# The minimum direct gap, effective electron mass and density of crystals of space group Cm

Using the unnamed code with PBE, the minimum direct gap, effective electron mass and density were calculated for 7 crystals of space group Cm, and the results are gathered in the table. As a rule, volumes from PBE come out a little larger than measured, which makes the densities a little too low. Whether each of these crystals can be made is not something calculations like these reveal. Some of them exist only on paper.

```
crystal,minimum direct gap (eV),electron mass (mₑ),density (g/cm³)
AlGa2InSe6,0.471,0.2,4.70
Al2Ga2InAs2P3,1.092,0.1,3.99
AlGa2InS6,1.119,0.2,3.52
AlGaSb4N6,1.243,1.2,4.67
MgZnO2,1.879,0.3,4.12
AlGa2InO6,2.198,0.3,5.40
Sc2Al3BN6,2.875,0.8,3.37
```

Looking down the table, the crystals with a larger effective electron mass mostly show a larger minimum direct gap as well. Still, there are departures from the trend, such as AlGaSb4N6 and AlGa2InO6. Here AlGaSb4N6 has the larger effective electron mass, at 1.2 mₑ against 0.3 mₑ, while its minimum direct gap is smaller, at 1.243 eV against 2.198 eV.